**Crystals that contain tin: minimum direct gap and effective hole mass**

For 8 crystals that contain tin, the minimum direct gap and effective hole mass were calculated with MS2, using GPAW 26.7.0, and the results are collected in the table. Lattice and atomic positions were taken from an earlier relaxation carried out with rev-vdW-DF2.

```
crystal      structure  minimum direct gap (eV)  hole mass (mₑ)
Ge5Sn3TeSe7         Pm                     0.64           0.341
SnPbO2          Cmc2_1                     1.65           1.278
GeSnS2          Pmc2_1                     1.28           0.538
ZnSnSeS            R3m                     1.20           0.422
Sn4AsClF4           Cm                     0.57           0.421
GeSnSe2         Pmc2_1                     1.02           0.415
GeSnO2          Pmc2_1                     1.70           0.543
GeSnO2          Cmc2_1                     2.14           0.948
```

As a rule, where the effective hole mass is larger, the minimum direct gap is larger too. Compare SnPbO2 with GeSnO2 (Pmc2_1): although SnPbO2 has the larger effective hole mass, 1.278 mₑ as opposed to 0.543 mₑ, its minimum direct gap (1.65 eV) is smaller than that of GeSnO2 (Pmc2_1) (1.70 eV).

The calculations describe each crystal as given, but they do not tell whether all of them can be made. Some of them exist only on paper.